The table lists the band gaps of 10 crystals that contain sulfur, calculated with rSCAN in Quantum ESPRESSO. Before these calculations, the structures were relaxed with r2SCAN, which is a different method. Unlike the other columns, the mean atomic mass was not calculated but taken from the formula.

```
crystal	structure	mean atomic mass (u)	band gap (eV)
CdHgS2	Pmc2_1	94.3	0.50
BaS	rock salt	84.7	2.56
BaHfS3	Pnma	82.4	1.34
La2S3	P-3m1	74.8	2.62
Ba3SrS6	Imm2	69.2	1.62
BaSrS3	I4_1md	64.2	1.75
RbAuH2S2	Pm	58.1	1.39
Y2S3	P-3m1	54.8	2.17
ZrSiS	P4/nmm	50.5	0.00
ZnS	P6_3mc	48.7	2.67
```

In this table, the mean atomic mass and the band gap show no clear relation.